Calculated Young's modulus, Debye temperature, longitudinal speed of sound and elastic constant C12 of crystals that contain sulfur

We calculate the Young's modulus, Debye temperature, longitudinal speed of sound and elastic constant C12 of 17 crystals that contain sulfur with PET-MAD-S 1.6, using UPET, and collect the results in the table below.

```json
[
  {"crystal": "Hg5Se4S (R3m)", "Young's modulus (GPa)": 34.50, "elastic Debye temperature (K)": 139, "longitudinal speed of sound (km/s)": 2.877, "C12 (GPa)": 38},
  {"crystal": "Hg4TeSeS2 (P3m1)", "Young's modulus (GPa)": 38.48, "elastic Debye temperature (K)": 148, "longitudinal speed of sound (km/s)": 2.940, "C12 (GPa)": 39},
  {"crystal": "Cd3HgTe2S2 (P3m1)", "Young's modulus (GPa)": 31.07, "elastic Debye temperature (K)": 149, "longitudinal speed of sound (km/s)": 3.217, "C12 (GPa)": 38},
  {"crystal": "Cd5TeSe2S2 (I4mm)", "Young's modulus (GPa)": 68.48, "elastic Debye temperature (K)": 234, "longitudinal speed of sound (km/s)": 3.759, "C12 (GPa)": 43},
  {"crystal": "BaNa4S2Cl2 (P4/mmm)", "Young's modulus (GPa)": 23.86, "elastic Debye temperature (K)": 215, "longitudinal speed of sound (km/s)": 3.934, "C12 (GPa)": 17},
  {"crystal": "ZnPbS2 (R-3m)", "Young's modulus (GPa)": 61.40, "elastic Debye temperature (K)": 224, "longitudinal speed of sound (km/s)": 3.964, "C12 (GPa)": 65},
  {"crystal": "Ba3SeS2 (P-6m2)", "Young's modulus (GPa)": 56.68, "elastic Debye temperature (K)": 227, "longitudinal speed of sound (km/s)": 3.978, "C12 (GPa)": 27},
  {"crystal": "WS2 (Fd-3m)", "Young's modulus (GPa)": 94.43, "elastic Debye temperature (K)": 275, "longitudinal speed of sound (km/s)": 4.216, "C12 (GPa)": 69},
  {"crystal": "Ge2SeS (R-3m)", "Young's modulus (GPa)": 88.96, "elastic Debye temperature (K)": 319, "longitudinal speed of sound (km/s)": 4.573, "C12 (GPa)": 27},
  {"crystal": "AlGaAg2S4 (I-4)", "Young's modulus (GPa)": 55.33, "elastic Debye temperature (K)": 264, "longitudinal speed of sound (km/s)": 4.586, "C12 (GPa)": 55},
  {"crystal": "CuInS2 (P-4m2)", "Young's modulus (GPa)": 63.74, "elastic Debye temperature (K)": 270, "longitudinal speed of sound (km/s)": 4.644, "C12 (GPa)": 38},
  {"crystal": "LiCu2SbS4 (I-42m)", "Young's modulus (GPa)": 61.75, "elastic Debye temperature (K)": 298, "longitudinal speed of sound (km/s)": 4.709, "C12 (GPa)": 45},
  {"crystal": "Zn4SeS3 (P3m1)", "Young's modulus (GPa)": 84.93, "elastic Debye temperature (K)": 330, "longitudinal speed of sound (km/s)": 5.078, "C12 (GPa)": 53},
  {"crystal": "Ta2CS (P6_3/mmc)", "Young's modulus (GPa)": 258.93, "elastic Debye temperature (K)": 398, "longitudinal speed of sound (km/s)": 5.151, "C12 (GPa)": 91},
  {"crystal": "Mg3Be2Se4S (I-4m2)", "Young's modulus (GPa)": 70.18, "elastic Debye temperature (K)": 338, "longitudinal speed of sound (km/s)": 5.293, "C12 (GPa)": 22},
  {"crystal": "NaMoS3 (cubic perovskite)", "Young's modulus (GPa)": 57.20, "elastic Debye temperature (K)": 300, "longitudinal speed of sound (km/s)": 5.992, "C12 (GPa)": 49},
  {"crystal": "Al2CS (R-3m)", "Young's modulus (GPa)": 276.27, "elastic Debye temperature (K)": 842, "longitudinal speed of sound (km/s)": 9.353, "C12 (GPa)": 40}
]
```

The Young's modulus ranges from 23.86 GPa for BaNa4S2Cl2 to 276.27 GPa for Al2CS. The data show a broad trend in which the Young's modulus is higher where the Debye temperature is higher. Compared with Cd5TeSe2S2, NaMoS3 has a higher Debye temperature (300 K against 234 K) but a lower Young's modulus (57.20 GPa against 68.48 GPa), contrary to the trend. Another exception involves AlGaAg2S4 and ZnPbS2. The Debye temperature of AlGaAg2S4 is higher, at 264 K compared with 224 K, but its Young's modulus of 55.33 GPa is lower than the 61.40 GPa of ZnPbS2.